### Crystals that contain cobalt and their elastic constant C44, elastic constant C11, bulk modulus and shear modulus

This table covers elastic constant C44, elastic constant C11, bulk modulus and shear modulus for 11 crystals that contain cobalt. The numbers come from calculations. They were run in LAMMPS with MEAM.

| crystal | structure | C44 (GPa) | C11 (GPa) | bulk modulus (GPa) | shear modulus (GPa) |
|---|---|---|---|---|---|
| CoNi2 | CdI2 type | 81.24 | 346 | 209.36 | 92.7 |
| CoNi | P4/mmm | 132.35 | 342 | 207.09 | 96.8 |
| Fe2Co3Ni3 | P-4m2 | 100.08 | 280 | 200.16 | 84.1 |
| Fe2Co2Ni | R3m | 56.63 | 306 | 192.28 | 68.7 |
| FeCoNi6 | P4/mmm | 115.77 | 271 | 189.94 | 91.5 |
| Fe4CoNi2 | R-3m | 57.41 | 312 | 185.12 | 62.3 |
| MnFe2CoNi8 | P4/mmm | 102.75 | 269 | 183.19 | 86.7 |
| Mn2Co3Ni3 | P-4m2 | 87.48 | 251 | 182.51 | 72.2 |
| MnFeCoNi5 | P4/mmm | 95.08 | 241 | 180.12 | 75.4 |
| Mn4FeCo3 | P4/mmm | 93.48 | 182 | 171.48 | 40.5 |
| CoCu3 | R-3m | 45.57 | 263 | 165.48 | 57.6 |

Compare the elastic constant C44 with the shear modulus. Crystals with a higher elastic constant C44 mostly have a higher shear modulus too. This is a tendency, not a rule. Fe2Co3Ni3 and CoNi2 break this trend. Fe2Co3Ni3 has the higher elastic constant C44 of the two, 100.08 GPa against 81.24 GPa. Yet its shear modulus is lower: 84.1 GPa against 92.7 GPa.

The same kind of exception appears with Mn4FeCo3 and Fe2Co2Ni. Mn4FeCo3 has the higher elastic constant C44 of the two. It has 93.48 GPa, and Fe2Co2Ni has 56.63 GPa. The shear modulus of Mn4FeCo3 is nonetheless lower. Mn4FeCo3 has 40.5 GPa, and Fe2Co2Ni has 68.7 GPa. CoNi has the highest elastic constant C44 in the table, at 132.35 GPa. CoCu3 has the lowest, at 45.57 GPa.